Computed outward shift of the neighbours, defect formation energy and maximum shift of a host atom across point defects in crystals that contain nitrogen

This table collects 11 point defects in crystals that contain nitrogen. Their outward shift of the neighbours, defect formation energy and maximum shift of a host atom were calculated with MACE 0.3.16 at the MACE-MPA-0 level.

```
crystal    crystal structure                                                                        defect  mean outward shift of neighbours (Å)  defect formation energy (eV)  max. shift of a host atom (Å)
SiGeSnN4                  Pm                                    Sn vacancy (site 1 of 2), cell of 27 atoms                                  0.66                         3.519                          0.990
Sc4AlN5                 R-3m                                     N vacancy (site 3 of 3), cell of 39 atoms                                  0.09                         3.448                          0.093
Zr2Hf3N5                R-3m                                    N vacancy (next to 6 Hf), cell of 29 atoms                                  0.04                         3.328                          0.050
Zr2HfN3                 Cmcm                           N vacancy (next to 2 Hf and 4 Zr), cell of 23 atoms                                  0.03                         3.074                          0.073
Si3Ge3N8                 P-6                           N vacancy (next to 2 Ge and 1 Si), cell of 27 atoms                                  0.16                         2.831                          0.825
TaNbN2                  Pmm2                                                  Nb vacancy, cell of 31 atoms                                  0.06                         2.194                          0.090
GaAlN2                  C222  Ga-on-Al antisite, −1.5% biaxial strain in the (110) plane, cell of 32 atoms                                  0.05                         1.899                          0.052
Ti2CN                   R-3m                                             C-on-N antisite, cell of 28 atoms                                 −0.01                         1.873                          0.011
WMo3N2                  Pmm2                                     W vacancy (site 1 of 2), cell of 23 atoms                                 −0.01                         0.928                          0.182
TaNb3N4                 Pmm2                             Ta-on-Nb antisite (site 1 of 3), cell of 32 atoms                                 −0.02                        −0.038                          0.022
Ti2BrN2Cl                  –                                    Cl-on-Br antisite, sheet, cell of 24 atoms                                 −0.02                        −0.399                          0.035
```

Looking at defect formation energy and outward shift of the neighbours side by side, most crystals with a higher defect formation energy also show a larger outward shift of the neighbours. One exception is the N vacancy in Zr2Hf3N5. Its defect formation energy is higher than that of the N vacancy in Si3Ge3N8 (3.328 eV against 2.831 eV), yet its outward shift of the neighbours is smaller (0.04 Å against 0.16 Å). The N vacancy in Zr2HfN3 and the Nb vacancy in TaNbN2 form another exception. The defect formation energy of the N vacancy in Zr2HfN3 is 3.074 eV and that of the Nb vacancy in TaNbN2 is 2.194 eV, so the N vacancy in Zr2HfN3 has the higher defect formation energy of the two. Its outward shift of the neighbours, however, is smaller: 0.03 Å for the N vacancy in Zr2HfN3 against 0.06 Å for the Nb vacancy in TaNbN2.